Table: maximum gap near the Fermi level and substitution energy of germanium-doped crystals

Calculated values of maximum gap near the Fermi level and substitution energy for 10 germanium-doped crystals are given below. All runs used r2SCAN in GPAW.

```
crystal    crystal structure                      defect  max. gap near the Fermi level (eV)  substitution energy (eV)
CuAg2PSe4                I-4  Ge-doped, cell of 40 atoms                                 0.6                     −0.52
SnO2                P4_2/mnm  Ge-doped, cell of 24 atoms                                 1.7                      0.65
AlSb             zinc blende  Ge-doped, cell of 32 atoms                                 1.4                      1.06
Pb6SeS5                 P2/m  Ge-doped, cell of 24 atoms                                 0.7                      1.14
GaTlTe2               I4/mcm  Ge-doped, cell of 32 atoms                                 0.2                      1.30
SiC                      R3m  Ge-doped, cell of 70 atoms                                 2.4                      1.32
Ga2Te5                  I4/m  Ge-doped, cell of 28 atoms                                 0.6                      1.45
AlInAs2                P-4m2  Ge-doped, cell of 32 atoms                                 0.7                      2.09
Al6AsP5                   Cm  Ge-doped, cell of 36 atoms                                 1.5                      2.77
B                       R-3m  Ge-doped, cell of 48 atoms                                 1.1                      4.71
```

Across these crystals, the substitution energy showed no clear dependence on the maximum gap near the Fermi level. The maximum gap near the Fermi level was largest for Ge-doped SiC (2.4 eV) and smallest for Ge-doped GaTlTe2 (0.2 eV). Neutral defects only. Energies are for atoms exchanged with the pure elements.